Calculated band gap and effective electron mass for crystals of three elements

This entry lists 6 crystals of three elements together with their band gap and effective electron mass, which I obtained from PBEsol calculations in PySCF 2.15.1. I used structures relaxed with LDA as input for these calculations. I did not calculate the mean atomic mass. It comes from the chemical formula alone.

| crystal | structure | band gap (eV) | mean atomic mass (u) | electron mass (mₑ) |
|---|---|---|---|---|
| Ba4I7Cl | Pm | 3.175 | 122.76 | 0.56 |
| Ba4ICl7 | Pm | 4.220 | 77.03 | 0.66 |
| TiSiO4 | Cmmm | 0.993 | 23.32 | 0.80 |
| Ba4I5Cl3 | Pm | 3.595 | 107.51 | 0.66 |
| CsCaH3 | cubic perovskite | 3.043 | 35.20 | 0.58 |
| ScInN2 | P3m1 | 1.529 | 46.95 | 0.20 |

In this set the band gap is smallest for TiSiO4 (0.993 eV) and largest for Ba4ICl7 (4.220 eV). On the whole, the band gap is larger where the mean atomic mass is higher. Compare Ba4I7Cl with Ba4ICl7: the first has the higher mean atomic mass (122.76 u against 77.03 u) and still the smaller band gap (3.175 eV against 4.220 eV). Mean band gap: 3.663 eV over the 3 crystals that contain chlorine, 1.855 eV over the rest.